**Calculated band gap, electron affinity and surface energy of films with (001) faces that contain oxygen**

Listed below are 6 films with (001) faces that contain oxygen together with their band gap, electron affinity and surface energy. All values were calculated with PBE using VASP 6.6.1.

```
crystal      crystal structure    film  band gap (eV)  electron affinity (eV)  surface energy (J/m²)
LaLuO3(001)               Pnma   8.7 Å          3.193                   2.008                    1.1
LaAsO3(001)             P2_1/m  12.1 Å          2.676                   2.359                    0.4
ZrHfO4(001)             P2_1/c   8.1 Å          3.311                   3.003                    1.4
MnMoO4(001)               P2/c   5.0 Å          1.482                   4.401                    0.4
Hf2S3O(001)               P2_1  19.7 Å          1.383                   3.775                    0.7
AlGaO3(001)               C2/m  11.2 Å          1.343                   5.619                    1.9
```

Of all crystals in the table, LaLuO3(001) has the smallest electron affinity (2.008 eV) and AlGaO3(001) the largest (5.619 eV). Crystals with a larger electron affinity tend to have a smaller band gap. ZrHfO4(001) and LaLuO3(001) go against this. Although the electron affinity of ZrHfO4(001) (3.003 eV) is larger than that of LaLuO3(001) (2.008 eV), a larger band gap is obtained for ZrHfO4(001): 3.311 eV against 3.193 eV.